## Summary of calculated formation energy and degree of spin polarisation near the Fermi level in crystals of four elements

Here we summarize PBEsol calculations in VASP of the formation energy and degree of spin polarisation near the Fermi level for 7 crystals of four elements.

\begin{tabular}{lrr}
\hline
crystal & formation energy (eV/atom) & degree of spin polarisation (\%) \\
\hline
Al2Ni2Cu3Ag3 (Pm) & 0.0713 & 11 \\
Fe2CoPt2Ru3 (Pmm2) & 0.0600 & 3 \\
ZnCr4SnC2 (P-6m2) & -0.0149 & 3 \\
CoIr5Si2Ge (Pm) & -0.2936 & 1 \\
Ti3V3Si2Ge (P-6) & -0.6232 & 27 \\
Cu2HgSnO4 (I-42m) & -0.6846 & 46 \\
YTiAl2O6 (R32) & -3.0944 & 100 \\
\hline
\end{tabular}

The formation energy and the degree of spin polarisation near the Fermi level tend to move in opposite directions, so a higher formation energy usually comes with a lower degree of spin polarisation near the Fermi level. The trend does not hold for Al2Ni2Cu3Ag3 and CoIr5Si2Ge. With 0.0713 eV/atom against -0.2936 eV/atom, Al2Ni2Cu3Ag3 has the higher formation energy, and still its degree of spin polarisation near the Fermi level, at 11 %, is higher than that of CoIr5Si2Ge, at 1 %.